# Calculated volume per atom, density and product of resistivity and mean free path of crystals that contain lithium

Each row is one of 12 crystals that contain lithium, and the columns give its volume per atom, density and product of resistivity and mean free path as calculated with PBEsol using VASP.

```
crystal   structure  volume per atom (Å³)  density (g/cm³)  resistivity × mean free path (×10⁻¹⁶ Ω m²)
KLi3          Fm-3m                 31.91            0.779                                       14.38
LiO        P4_2/mmc                 10.42            1.828                                       12.12
LiGa2Ru     Heusler                 13.39            7.675                                        8.57
LiAg         P4/mmm                 15.00            6.357                                        9.46
LiZr      CsCl type                 18.32            4.450                                       10.03
SrLi3         Fm-3m                 29.39            1.532                                       12.88
Ca3Li    Cu3Au type                 36.12            1.462                                       16.84
Li2GaIr       F-43m                 12.95            8.843                                       10.15
Li2TlAu       F-43m                 17.42            9.893                                       10.42
Li2HgSn       F-43m                 18.93            7.306                                       41.73
LiSc           C2/m                 20.72            2.079                                       14.00
Sr3Li         Fm-3m                 45.63            2.455                                       23.33
```

Start with the extremes: the product of resistivity and mean free path is largest for Li2HgSn, at 41.73 ×10⁻¹⁶ Ω m², and smallest for LiGa2Ru, at 8.57 ×10⁻¹⁶ Ω m². As a rule, the larger the volume per atom, the larger the product of resistivity and mean free path, though not without exceptions. Not every pair follows this. For KLi3 and Li2HgSn the volume per atom is 31.91 Å³ and 18.93 Å³, and the product of resistivity and mean free path is 14.38 ×10⁻¹⁶ Ω m² and 41.73 ×10⁻¹⁶ Ω m², so KLi3 has the larger volume per atom but the smaller product of resistivity and mean free path.